## Table of formation energies for crystals that contain antimony

The following table collects the calculated formation energies of 13 crystals that contain antimony. The calculations were carried out in GPAW 26.7.0 at the PBEsol level. The mean atomic mass is determined by the formula alone and requires no calculation. The calculations do not show which of these crystals can actually be prepared. Some have been described only theoretically.

```
crystal            formation energy (eV/atom)  mean atomic mass (u)
In3SbN2 (Imm2)                         0.1466                  82.4
AlGa8InSb10 (Pm)                      -0.1153                  95.9
GaInSb2 (Pmn2_1)                      -0.0829                 107.0
Cd2SbBr (P3m1)                        -0.2461                 106.6
AgSbSeO (P3m1)                        -0.1649                  81.2
In8SbAs6P (Pmm2)                      -0.1793                  95.1
GaIn2Sb3 (I-4m2)                      -0.0818                 110.8
BiSbSe3 (Pnma)                        -0.3065                 113.5
LaAgSb2 (P4/nmm)                      -0.7768                 122.6
Ag6BiSbO8 (P2)                        -0.5126                  69.1
ZrCdSb2 (R3m)                         -0.0585                 111.8
K2NbSbO6 (P4/mmm)                     -2.1161                  38.9
Zn2SbBr (P3m1)                        -0.2081                  83.1
```

The highest formation energy in the table belongs to In3SbN2, with 0.1466 eV/atom, and the lowest to K2NbSbO6, with -2.1161 eV/atom. The formation energy gives no reliable indication of the mean atomic mass in this set. The 3 crystals that contain oxygen have a mean formation energy of -0.9312 eV/atom. For the remaining crystals the mean is -0.1909 eV/atom.